Band gaps of crystals that contain arsenic

This table summarises the band gaps of 13 crystals that contain arsenic. The values are not measured but were calculated with PBEsol in GPAW with local orbitals. Prior to these calculations, all structures were relaxed with r2SCAN. Unlike the other quantities, the mean atomic mass is not calculated but derived from the chemical formula.

```
crystal       structure  band gap (eV)  mean atomic mass (u)
KAs4IO6          P6/mmm          2.327                    47
AlAsS4              I-4          1.569                    38
NaBeAs         P6_3/mmc          1.405                    36
Be2SiGeAsP3          P1          0.733                    36
Be2SiGeAs2P2         P1          0.674                    41
Be2SiGeAs3P          P1          0.632                    47
Al2InSbAs2         Imm2          0.407                    73
In3As2P           I-4m2          0.000                    88
Cu3AsS4           P-43m          0.000                    49
ScAs2S4I         P4/mmm          0.000                    56
Zn4SiGe3As8          C2          0.000                    69
PdPt3As8            R-3          0.000                   108
ZnGeAs2            Ama2          0.000                    72
```

In general, the band gap decreases as the mean atomic mass increases, although the correspondence is not strict. Al2InSbAs2 departs from this tendency. Its mean atomic mass is higher than that of Cu3AsS4 (73 u against 49 u), yet its band gap is larger (0.407 eV against 0.000 eV). Another such case is that of KAs4IO6 and Be2SiGeAsP3. The mean atomic mass of KAs4IO6, 47 u, is higher than that of Be2SiGeAsP3, 36 u, whereas the band gap of KAs4IO6 (2.327 eV) is larger than that of Be2SiGeAsP3 (0.733 eV).